We calculated the volumes per atom of 13 crystals of space group R3 that contain antimony with PET-OMat-S in UPET. The table gives the values. The mean atomic mass was derived from the formula of each crystal rather than calculated.

| crystal | volume per atom (Å³) | mean atomic mass (u) |
|---|---|---|
| AlNi2SbO6 | 10.3 | 36.21 |
| AlFe2SbO6 | 10.7 | 35.64 |
| FeNi2SbO6 | 10.9 | 39.10 |
| CdFeCoSb2P6O24 | 13.1 | 29.73 |
| MnFeSb2O6 | 13.6 | 45.03 |
| Na2BiSbO6 | 14.4 | 47.27 |
| Ga3SbN2 | 18.2 | 59.82 |
| Ti3Nb3SnSb | 18.4 | 82.85 |
| Hf3Nb3SnSb | 20.2 | 131.83 |
| Zr3Nb3SnSb | 20.6 | 99.11 |
| Pt4BiSb7 | 23.8 | 153.47 |
| In8Sb7As | 32.2 | 115.36 |
| AlIn6Sb7 | 35.5 | 112.02 |

Of the crystals in the table, AlIn6Sb7 had the largest volume per atom, at 35.5 Å³, and AlNi2SbO6 the smallest volume per atom, at 10.3 Å³. A higher mean atomic mass tended to go with a larger volume per atom in this set. Comparing AlNi2SbO6 with CdFeCoSb2P6O24 went against the tendency: the mean atomic mass of AlNi2SbO6 was higher (36.21 u against 29.73 u), yet its volume per atom was smaller (10.3 Å³ against 13.1 Å³). Along Ti3Nb3SnSb 18.4 Å³, Zr3Nb3SnSb 20.6 Å³, Hf3Nb3SnSb 20.2 Å³, where only one element changed, going down its group, the volume per atom showed no steady rise or fall. A mean volume per atom of 12.2 Å³ was found for the 6 crystals that contain oxygen, and one of 24.1 Å³ for all others.